## A table of band gap and ionisation energy for films that contain fluorine

Using GPAW with PBE0@PBE, we obtained the band gap and ionisation energy of 8 films that contain fluorine, listed below. Structural relaxation was done separately, with r2SCAN.

| crystal | crystal structure | film | band gap (eV) | ionisation energy (eV) |
|---|---|---|---|---|
| BeF2(0001) | P3_121 | 7.0 Å | 10.2 | 12.0 |
| KHF2(100) | I4/mcm | 5.6 Å | 9.8 | 10.7 |
| ZnF2(110) | rutile | 10.2 Å | 6.4 | 10.5 |
| Cs3AlF6(110) | Fm-3m | 13.0 Å | 7.7 | 8.6 |
| Cs2PtF6(110) | Fm-3m | 6.3 Å | 5.7 | 8.5 |
| BaClF(100) | P4/nmm | 6.5 Å | 6.5 | 7.2 |
| SrBrF(100) | P4/nmm | 6.3 Å | 5.5 | 6.7 |
| BaCdAsF(100) | P4/nmm | 8.8 Å | 2.2 | 4.2 |

Crystals with a higher ionisation energy tend to have a larger band gap as well. Compare ZnF2(110) and Cs3AlF6(110): the ionisation energy is higher for ZnF2(110) (10.5 eV against 8.6 eV), while the band gap of ZnF2(110) is smaller (6.4 eV against 7.7 eV). BeF2(0001) shows the largest band gap in the table, at 10.2 eV, while BaCdAsF(100) shows the smallest, at 2.2 eV.